# Band gaps of crystals that contain magnesium

We ran PBEsol+D3(BJ) calculations in GPAW for 7 crystals that contain magnesium. The table shows the resulting band gaps. Before these calculations, the structures were relaxed with a different method, LDA. The column with mean atomic mass is not a result of the calculations. It follows directly from the formula.

| crystal | structure | mean atomic mass (u) | band gap (eV) |
|---|---|---|---|
| CaMgSi2O6 | C2/c | 21.7 | 5.32 |
| Mg2SiGeN4 | Pc | 25.7 | 3.54 |
| Mg2ZnO3 | P2_1/m | 27.0 | 3.22 |
| MgZnO2 | R-3m | 30.4 | 2.81 |
| MgZn2S3 | Imm2 | 41.9 | 2.54 |
| MgZn2S3 | Cm | 41.9 | 2.43 |
| MgZn2S3 | Cc | 41.9 | 2.57 |

Compare the band gap and mean atomic mass columns. Mostly, where the band gap is larger, the mean atomic mass is lower.